### Computed effective hole mass and band gap of crystals that contain lead

This table holds the effective hole mass and band gap that I calculated for 6 crystals that contain lead. The calculations were done with TASK in VASP 6.6.1. For the structures, I used those obtained earlier by relaxation with HSE06. I did not calculate the mean atomic mass. It is taken from the formula of each crystal.

| crystal | structure | hole mass (mₑ) | band gap (eV) | mean atomic mass (u) |
|---|---|---|---|---|
| PbTe | rock salt | 0.142 | 1.728 | 167.40 |
| Ca2Pb2BiSbS | I4mm | 0.403 | 1.239 | 122.48 |
| BaCa2PbBiSbS | I4mm | 0.390 | 1.113 | 112.50 |
| CsRbPb2Br6 | P4/mmm | 0.219 | 3.072 | 111.22 |
| PbTiO3 | P4mm | 0.626 | 2.851 | 60.61 |
| Ti2SnPbO6 | I4mm | 0.781 | 1.992 | 51.76 |

As a rule, the mean atomic mass is lower where the effective hole mass is larger, though not in every case. An exception is Ca2Pb2BiSbS: its effective hole mass (0.403 mₑ) is larger than that of CsRbPb2Br6 (0.219 mₑ), yet its mean atomic mass (122.48 u) is higher than that of CsRbPb2Br6 (111.22 u). Of all the crystals, Ti2SnPbO6 has the largest effective hole mass, at 0.781 mₑ, and PbTe has the smallest, at 0.142 mₑ.